## The mean nearest-neighbour distance and density of states near the Fermi level of crystals of space group P-6m2

For 15 crystals of space group P-6m2, the mean nearest-neighbour distance and density of states near the Fermi level were calculated with PBEsol, using GPAW 26.7.0. The results are collected in the table that follows. No calculation was needed for the mean atomic mass, which is fixed by the composition of each crystal.

| crystal | mean nearest-neighbour distance (Å) | DOS within 0.2 eV of the Fermi level (states/eV per atom) | mean atomic mass (u) |
|---|---|---|---|
| NbCu6Mo | 2.57 | 0.89 | 71.3 |
| BaHgBi | 3.20 | 0.89 | 182.3 |
| Co3NiCu3Hg | 2.49 | 0.87 | 78.3 |
| Mn2FeCoGe2 | 2.38 | 0.72 | 61.7 |
| TaPt6Mo | 2.72 | 0.55 | 180.9 |
| Zr3MoN4 | 2.22 | 0.55 | 53.2 |
| Ni2GeP | 2.34 | 0.53 | 55.2 |
| Pd3Ge2 | 2.54 | 0.50 | 92.9 |
| Pd3Si2 | 2.48 | 0.47 | 75.1 |
| Al2NiCu | 2.48 | 0.39 | 44.1 |
| VReB4 | 1.92 | 0.28 | 46.7 |
| AgAu4Sn | 2.74 | 0.23 | 169.1 |
| Sc2AlP3 | 2.60 | 0.19 | 35.0 |
| Lu2AlAs3 | 2.76 | 0.18 | 100.3 |
| TaNb2N3 | 2.21 | 0.09 | 68.1 |

As a rule, though not without exceptions, the mean atomic mass rises with the mean nearest-neighbour distance. The trend fails for Sc2AlP3 against TaNb2N3: Sc2AlP3 leads in mean nearest-neighbour distance (2.60 Å against 2.21 Å), but its mean atomic mass is lower (35.0 u against 68.1 u).